**Results for crystals that contain sulfur: formation energy and volume per atom**

Below are formation energy and volume per atom for 10 crystals that contain sulfur, as obtained from calculations with r2SCAN in VASP.

| crystal | formation energy (eV/atom) | volume per atom (Å³) |
|---|---|---|
| SnTeS (R3m) | 0.01 | 27.924 |
| Ni4Sb3S5 (R3) | −0.32 | 16.832 |
| MoTeS (R3m) | −0.59 | 22.189 |
| InCuSeS (Pmm2) | −0.60 | 22.836 |
| Sn4S7O (R3m) | −0.61 | 22.428 |
| CdPb3Se2S2 (I4/mmm) | −0.64 | 26.558 |
| CsS (P-62m) | −1.13 | 40.278 |
| Mg2ZnCdS4 (P4/mmm) | −1.15 | 18.101 |
| Cs2CdSeSO6 (R-3m) | −1.56 | 18.302 |
| Ba3ZrTi2S9 (P4mm) | −1.97 | 23.559 |

The largest volume per atom in the table belongs to CsS (40.278 Å³), the smallest to Ni4Sb3S5 (16.832 Å³). No clear relation between formation energy and volume per atom is seen in this table. CsS and Mg2ZnCdS4 are nearly matched in formation energy, at −1.13 eV/atom and −1.15 eV/atom. Their volume per atom values, 40.278 Å³ and 18.101 Å³, are not.